Computed density of states near the Fermi level and substitution energy of point defects in crystals that contain titanium

The following table covers 20 point defects in crystals that contain titanium and gives their density of states near the Fermi level and substitution energy as calculated with PBEsol in VASP.

| crystal | crystal structure | defect | DOS within 0.4 eV of the Fermi level (states/eV per atom) | substitution energy (eV) |
|---|---|---|---|---|
| ZrTiSi4 | F222 | Ta-doped, cell of 36 atoms | 0.34 | 0.018 |
| TiN | rock salt | As-doped, cell of 32 atoms | 0.42 | 5.947 |
| TiC | rock salt | Hf-doped, cell of 32 atoms | 0.16 | 0.207 |
| Ti6AlInC2 | P4/mmm | Si-doped, cell of 40 atoms | 0.68 | -0.358 |
| TiAs | NiAs type | Fe-doped, −0.8% biaxial strain in the (0001) plane, cell of 36 atoms | 0.77 | 2.026 |
| HfTiGa2As2 | C2 | Nb-doped, cell of 36 atoms | 0.31 | 0.143 |
| HfTiIr2Si4 | Pm | Co-doped, cell of 32 atoms | 0.53 | 0.627 |
| TiMoN2 | P-6m2 | Sn-doped, cell of 36 atoms | 0.44 | 5.651 |
| Ti3Al5 | Pmmm | Pb-doped, cell of 32 atoms | 0.59 | 1.139 |
| TiTaSi2 | P-6m2 | Ga-doped, cell of 36 atoms | 0.50 | 0.402 |
| Ti5Ge3 | P6_3/mcm | Hf-doped, cell of 32 atoms | 0.73 | 0.570 |
| TiTaC2 | Pmmn | W-doped, cell of 32 atoms | 0.30 | 1.889 |
| Ti3Cu | Cu3Au type | V-doped, cell of 32 atoms | 1.44 | 0.132 |
| TiNiSi2 | P4/mmm | Ta-doped, cell of 32 atoms | 0.50 | 0.944 |
| TiNbC2 | R-3m | N-doped, cell of 28 atoms | 0.32 | -1.686 |
| ZrTiN2 | R-3m | Nb-doped, cell of 28 atoms | 0.39 | 1.188 |
| TiAl2 | I4_1/amd | Mo-doped, cell of 24 atoms | 0.50 | 0.831 |
| TiAl3 | C2/m | Sc-doped, cell of 24 atoms | 0.60 | 0.280 |
| Hf2TiN3 | P2_1/m | O-doped, cell of 24 atoms | 0.36 | -1.087 |
| HfTi3C3N | R3m | Bi-doped, cell of 32 atoms | 0.19 | 8.099 |

At 1.44 states/eV per atom, the density of states near the Fermi level of V-doped Ti3Cu is the highest in the set. Hf-doped TiC has the lowest, 0.16 states/eV per atom. In this set the density of states near the Fermi level does not follow the substitution energy in any clear way. Each defect is neutral, and its energy counts atoms as exchanged with the pure elements.